# Calculated gap between filled and empty levels and maximum atomic spin moment across point defects in crystals that contain tantalum

For 6 point defects in crystals that contain tantalum, the gap between filled and empty levels and maximum atomic spin moment listed here were calculated with PBE0@PBE, using GPAW. Structural relaxation preceded these calculations and was done with PBE.

```json
[
  {"crystal": "LaTaO4", "crystal structure": "Cmc2_1", "defect": "P-doped, cell of 24 atoms", "gap between filled and empty levels (eV)": 2.21, "max. spin moment of an atom (μB)": 0.26},
  {"crystal": "Ta2O5", "crystal structure": "Cmmm", "defect": "5% N", "gap between filled and empty levels (eV)": 2.87, "max. spin moment of an atom (μB)": 0.24},
  {"crystal": "YTaO4", "crystal structure": "P2_1", "defect": "Y vacancy, cell of 23 atoms", "gap between filled and empty levels (eV)": 2.16, "max. spin moment of an atom (μB)": 0.24},
  {"crystal": "Y2TaNbO8", "crystal structure": "C2", "defect": "Nb interstitial, cell of 25 atoms", "gap between filled and empty levels (eV)": 1.88, "max. spin moment of an atom (μB)": 0.30},
  {"crystal": "K2TaNbO6", "crystal structure": "Fm-3m", "defect": "O interstitial, cell of 31 atoms", "gap between filled and empty levels (eV)": 3.82, "max. spin moment of an atom (μB)": 0.85},
  {"crystal": "KTaO3", "crystal structure": "P4/mmm", "defect": "N-doped, −1% biaxial strain in the (001) plane, cell of 30 atoms", "gap between filled and empty levels (eV)": 2.46, "max. spin moment of an atom (μB)": 0.24}
]
```

Across these crystals, the maximum atomic spin moment does not follow the gap between filled and empty levels in any evident way. Across the table, the gap between filled and empty levels is largest for the O interstitial in K2TaNbO6 (3.82 eV) and smallest for the Nb interstitial in Y2TaNbO8 (1.88 eV).